Results for crystals of four elements: mean nearest-neighbour distance, elastic constant C33, elastic constant C11 and Young's modulus

Using VASP with PBEsol, we computed the mean nearest-neighbour distance, elastic constant C33, elastic constant C11 and Young's modulus of 6 crystals of four elements. The table gives the values.

```
crystal             mean nearest-neighbour distance (Å)  C33 (GPa)  C11 (GPa)  Young's modulus (GPa)
AlGa4Sb2As3 (R3m)                                2.5027      122.0     108.22                  85.37
LiMg2AlSe4 (I-42m)                               2.4598       54.2      56.54                  42.10
Ti2Co2NiSi4 (P3m1)                               2.3358      254.3     244.15                 178.31
NbGaPb2O6 (P4/mmm)                               2.1092      270.7     326.88                 236.44
AlGa2InSb4 (P3m1)                                2.6779       98.5      83.32                  63.74
Al2GaB3N6 (P3m1)                                 1.6595      666.5     425.62                 356.09
```

- At the top of the range for mean nearest-neighbour distance was AlGa2InSb4 with 2.6779 Å. At the bottom was Al2GaB3N6 with 1.6595 Å.
- Crystals with a larger mean nearest-neighbour distance mostly had a lower Young's modulus, though not in every case.
- Comparing AlGa4Sb2As3 with LiMg2AlSe4 gave an exception. AlGa4Sb2As3 had a larger mean nearest-neighbour distance, 2.5027 Å against 2.4598 Å, and still a Young's modulus that was higher, 85.37 GPa against 42.10 GPa.